The table lists the degree of spin polarisation near the Fermi level, density of states near the Fermi level and net spin moment per atom of 11 crystals of space group P-6m2, calculated with r2SCAN+rVV10 in VASP. Structures come from an earlier relaxation with PBEsol. The mean atomic mass follows from the formula alone and was not calculated.

```
crystal     mean atomic mass (u)  degree of spin polarisation (%)  DOS within 0.2 eV of the Fermi level (states/eV per atom)  net moment per atom (μB)
Fe7Co                         56                            75.47                                                        1.0                     2.453
Fe2AsCl                       56                            51.86                                                        1.2                     1.401
Fe2AsBr                       67                            49.23                                                        1.2                     1.358
Fe2AsI                        78                            39.60                                                        1.0                     1.328
Co4NiGe                       61                            63.66                                                        0.9                     1.128
Co4GeSn                       71                            50.82                                                        1.0                     0.616
Co3Ge2                        64                            42.22                                                        0.7                     0.543
HfCrN2                        65                            57.97                                                        0.3                     0.542
CrWN2                         66                            82.76                                                        0.6                     0.432
GaIn2FeTe6                   112                             4.13                                                        0.4                     0.348
CoCu6Pt                       79                            37.29                                                        0.5                     0.218
```

Where the density of states near the Fermi level is higher, the net spin moment per atom is usually larger too. Compare Fe2AsBr and Fe7Co: the density of states near the Fermi level of Fe2AsBr is higher (1.2 states/eV per atom against 1.0 states/eV per atom), but its net spin moment per atom is smaller (1.358 μB against 2.453 μB). The 3 crystals that contain arsenic have a mean density of states near the Fermi level of 1.1 states/eV per atom, the others one of 0.7 states/eV per atom.